**Calculated electron affinity and minimum direct gap of films that contain phosphorus**

The table lists the electron affinity and minimum direct gap of 10 films that contain phosphorus, calculated with rSCAN in GPAW. Structures: relaxed with PBEsol before these calculations.

| crystal | crystal structure | film | electron affinity (eV) | minimum direct gap (eV) |
|---|---|---|---|---|
| Ga4Sb2AsP(010) | Cm | 6.2 Å | 4.86 | 0.580 |
| BP(10-10) | wurtzite | 8.3 Å | 4.48 | 1.943 |
| AlP(110) | zinc blende | 7.7 Å | 4.39 | 2.078 |
| Al2GaAsP2(010) | Imm2 | 17.6 Å | 4.36 | 1.906 |
| AlGa2AsP2(11-20) | P3m1 | 7.8 Å | 4.23 | 1.769 |
| AlGaInP3(11-20) | P3m1 | 7.9 Å | 4.16 | 1.862 |
| GaInP2(11-20) | R3m | 8.0 Å | 4.04 | 1.971 |
| GaAlP2(100) | Pmn2_1 | 7.7 Å | 3.87 | 2.175 |
| GaP(11-20) | wurtzite | 3.8 Å | 3.86 | 2.299 |
| Al4AsP3(010) | Cm | 3.9 Å | 3.77 | 2.564 |

The largest electron affinity belongs to Ga4Sb2AsP(010) (4.86 eV), the smallest to Al4AsP3(010) (3.77 eV). Where the minimum direct gap is larger, the electron affinity tends to be smaller. Compare BP(10-10) and AlGa2AsP2(11-20): the minimum direct gap is 1.943 eV against 1.769 eV, so larger for BP(10-10), but the electron affinity of BP(10-10), 4.48 eV, is larger than the 4.23 eV of AlGa2AsP2(11-20).